# Films with (111) faces: work function and surface energy

The table lists work function and surface energy for 9 films with (111) faces. All values were calculated at the PBEsol level with PySCF 2.15.1.

```
crystal       crystal structure    film  work function (eV)  surface energy (J/m²)
Ir(111)                     fcc   6.6 Å                 2.0                   4.25
Mo(111)                     bcc   7.2 Å                 4.2                   3.47
LaB6(111)                 Pm-3m   7.2 Å                 4.6                   1.82
GdPt3(111)           Cu3Au type  11.8 Å                 4.3                   1.80
Pd(111)                     fcc   4.5 Å                 5.3                   1.73
Cu(111)                     fcc  12.4 Å                 5.1                   1.57
Ag3Au(111)           Cu3Au type   9.4 Å                 4.7                   1.01
Al3Rh(111)           Cu3Au type   4.4 Å                 5.0                   0.97
Cs2GeI6(111)              Fm-3m   6.5 Å                 5.6                   0.08
```

The data show a general tendency for surface energy to fall as work function rises. Pd(111) departs from the tendency relative to Ag3Au(111): work function 5.3 eV against 4.7 eV, surface energy 1.73 J/m² against 1.01 J/m². Its surface energy is thus higher although its work function is larger. Among the crystals listed, surface energy is highest for Ir(111) and lowest for Cs2GeI6(111), with 4.25 J/m² and 0.08 J/m² respectively.